**Data brief: formation energy and volume per atom of crystals of space group Fddd**

Calculated values of formation energy and volume per atom are given for 18 crystals of space group Fddd. The calculations used PET-OMAD-S in UPET 0.3.1.

```json
[
  {"crystal": "AgAuTe", "formation energy (eV/atom)": 0.103, "volume per atom (Å³)": 25.584},
  {"crystal": "AgAuSe", "formation energy (eV/atom)": 0.033, "volume per atom (Å³)": 21.932},
  {"crystal": "RbC8", "formation energy (eV/atom)": -0.071, "volume per atom (Å³)": 13.196},
  {"crystal": "CsC8", "formation energy (eV/atom)": -0.096, "volume per atom (Å³)": 13.889},
  {"crystal": "BaC8", "formation energy (eV/atom)": -0.128, "volume per atom (Å³)": 12.426},
  {"crystal": "ZrAl2", "formation energy (eV/atom)": -0.283, "volume per atom (Å³)": 18.446},
  {"crystal": "TaGe2", "formation energy (eV/atom)": -0.311, "volume per atom (Å³)": 15.812},
  {"crystal": "ZrGa2", "formation energy (eV/atom)": -0.400, "volume per atom (Å³)": 17.886},
  {"crystal": "NaH2N", "formation energy (eV/atom)": -0.409, "volume per atom (Å³)": 11.405},
  {"crystal": "NbGe2", "formation energy (eV/atom)": -0.445, "volume per atom (Å³)": 15.888},
  {"crystal": "ZrSb2", "formation energy (eV/atom)": -0.509, "volume per atom (Å³)": 22.528},
  {"crystal": "ZrSn2", "formation energy (eV/atom)": -0.529, "volume per atom (Å³)": 22.106},
  {"crystal": "HfGe2", "formation energy (eV/atom)": -0.538, "volume per atom (Å³)": 17.271},
  {"crystal": "LiH2N", "formation energy (eV/atom)": -0.572, "volume per atom (Å³)": 7.742},
  {"crystal": "VSi2", "formation energy (eV/atom)": -0.583, "volume per atom (Å³)": 12.476},
  {"crystal": "ZrGe2", "formation energy (eV/atom)": -0.642, "volume per atom (Å³)": 17.646},
  {"crystal": "Rb2Pd3Se4", "formation energy (eV/atom)": -0.707, "volume per atom (Å³)": 26.408},
  {"crystal": "Cs2Pd3Se4", "formation energy (eV/atom)": -0.743, "volume per atom (Å³)": 28.218}
]
```

The largest volume per atom belongs to Cs2Pd3Se4 and the smallest volume per atom to LiH2N. The volume per atom does not follow the formation energy in any clear way here.